## Calculated transverse speed of sound, formation energy, shear modulus and mean nearest-neighbour distance for crystals of space group Cm

The following transverse speed of sound, formation energy, shear modulus and mean nearest-neighbour distance values were obtained from MACE 0.3.16 calculations with MACE-MPA-0. The set comprised 16 crystals of space group Cm.

<table>
<tr><th>crystal</th><th>transverse speed of sound (km/s)</th><th>formation energy (eV/atom)</th><th>shear modulus (GPa)</th><th>mean nearest-neighbour distance (Å)</th></tr>
<tr><td>Zr5Se3S</td><td>2.5</td><td>−1.195</td><td>39</td><td>2.74</td></tr>
<tr><td>Li3Al2GaO6</td><td>3.8</td><td>−2.403</td><td>44</td><td>1.80</td></tr>
<tr><td>Ta3Nb2P5</td><td>3.4</td><td>−0.915</td><td>112</td><td>2.51</td></tr>
<tr><td>ScInSe3</td><td>1.7</td><td>−1.058</td><td>15</td><td>2.67</td></tr>
<tr><td>Al2Ga2InP5</td><td>3.4</td><td>−0.458</td><td>41</td><td>2.40</td></tr>
<tr><td>Al6Sb5As</td><td>2.5</td><td>−0.204</td><td>26</td><td>2.62</td></tr>
<tr><td>GaIn4Sb4P</td><td>1.9</td><td>−0.137</td><td>20</td><td>2.68</td></tr>
<tr><td>MgCdO2</td><td>2.4</td><td>−1.932</td><td>28</td><td>2.05</td></tr>
<tr><td>Y3ScGaInN6</td><td>3.2</td><td>−1.101</td><td>61</td><td>2.26</td></tr>
<tr><td>MgTiSe3</td><td>2.0</td><td>−1.046</td><td>18</td><td>2.54</td></tr>
<tr><td>TaNb2VC2</td><td>2.9</td><td>−0.521</td><td>79</td><td>2.13</td></tr>
<tr><td>Lu2TiNbO7</td><td>2.4</td><td>−3.344</td><td>34</td><td>1.96</td></tr>
<tr><td>Zr3W3C5</td><td>3.6</td><td>−0.504</td><td>138</td><td>2.13</td></tr>
<tr><td>AlGaCd3SnO8</td><td>2.5</td><td>−1.775</td><td>38</td><td>2.02</td></tr>
<tr><td>GeSnO3</td><td>2.2</td><td>−1.522</td><td>27</td><td>1.91</td></tr>
<tr><td>Al3B3Bi2SbAs3</td><td>2.3</td><td>0.148</td><td>30</td><td>2.25</td></tr>
</table>

The shear modulus ranged from 15 GPa for ScInSe3 to 138 GPa for Zr3W3C5. A higher transverse speed of sound mostly went together with a higher shear modulus. Al6Sb5As and Al3B3Bi2SbAs3 went against this trend. Al6Sb5As had the higher transverse speed of sound of the two (2.5 km/s against 2.3 km/s), yet its shear modulus was lower: 26 GPa against 30 GPa. A mean shear modulus of 75 GPa was found for the 3 crystals that contain niobium, compared with 40 GPa for the remainder. Calculations of this kind did not show whether all of these crystals could be synthesised, and some were known only as hypothetical structures.